For 7 crystals that contain nitrogen we computed the formation energy, mean nearest-neighbour distance, Fermi velocity and density of states near the Fermi level at the rVV10 level in Quantum ESPRESSO 7.5. The results are given in the following table.

```
crystal,formation energy (eV/atom),mean nearest-neighbour distance (Å),mean Fermi velocity (×10⁵ m/s),DOS within 0.2 eV of the Fermi level (states/eV per atom)
BN (WC type),1.343,1.8350,8.37,0.23
NbGaN2 (P3m1),-0.489,2.0192,3.68,0.42
BSbN2 (P-6m2),1.441,1.9559,3.60,0.42
TiWN (P3m1),-0.760,2.1117,4.98,0.46
NbAlN2 (P3m1),-0.980,1.9662,2.87,0.49
VWN2 (P-6m2),-0.741,2.1439,4.10,0.53
NbVN2 (P3m1),-0.871,1.9189,2.56,0.57
```

The density of states near the Fermi level and the formation energy mostly move in opposite directions here. A crystal with a higher density of states near the Fermi level usually has a lower formation energy. The trend does not hold for BSbN2 and BN. The density of states near the Fermi level is 0.42 states/eV per atom for BSbN2 and 0.23 states/eV per atom for BN, while the formation energy is 1.441 eV/atom for BSbN2, which is higher than the 1.343 eV/atom of BN.